**Calculated minimum direct gap and mean nearest-neighbour distance of crystals that contain oxygen**

This section records the minimum direct gap and mean nearest-neighbour distance calculated for 18 crystals that contain oxygen. All values came from PBEsol calculations carried out in VASP.

| crystal | structure | minimum direct gap (eV) | mean nearest-neighbour distance (Å) |
|---|---|---|---|
| NaAgH2O2 | Pma2 | 1.36 | 1.404 |
| CsBe2BO3F2 | R32 | 6.09 | 1.625 |
| K2CaC2O6 | R-3m | 4.40 | 1.665 |
| BaSnP2O8 | P-3m1 | 3.66 | 1.689 |
| Ca2VBO6 | R3 | 2.87 | 1.693 |
| HfTi2SiO8 | Pmmm | 1.30 | 1.904 |
| NbGaO4 | P2/c | 3.23 | 1.920 |
| SiGeP2O | P2_1 | 1.20 | 1.927 |
| Hf2NbAlO8 | Cmm2 | 2.50 | 1.966 |
| LaVPb2O6 | Pmm2 | 1.37 | 2.017 |
| BaTi2PbO6 | Pm | 1.97 | 2.025 |
| LiHfTiBiO6 | F-43m | 1.34 | 2.107 |
| K2NbSbO6 | P4/mmm | 1.33 | 2.152 |
| Sr2ZrHfO6 | Pmna | 3.68 | 2.158 |
| SrHfO3 | P4mm | 3.98 | 2.185 |
| LaLuO3 | Pnma | 4.16 | 2.229 |
| BaSrZrHfO6 | Pmmm | 3.44 | 2.236 |
| LaBiSe2O | P4/nmm | 0.64 | 2.594 |

No crystal in the table exceeded LaBiSe2O in mean nearest-neighbour distance (2.594 Å), and none fell below NaAgH2O2 (1.404 Å). No clear relation between the minimum direct gap and the mean nearest-neighbour distance was apparent in this table. Although their minimum direct gap was almost identical, 1.36 eV for NaAgH2O2 and 1.34 eV for LiHfTiBiO6, the two differed clearly in mean nearest-neighbour distance, with 1.404 Å against 2.107 Å.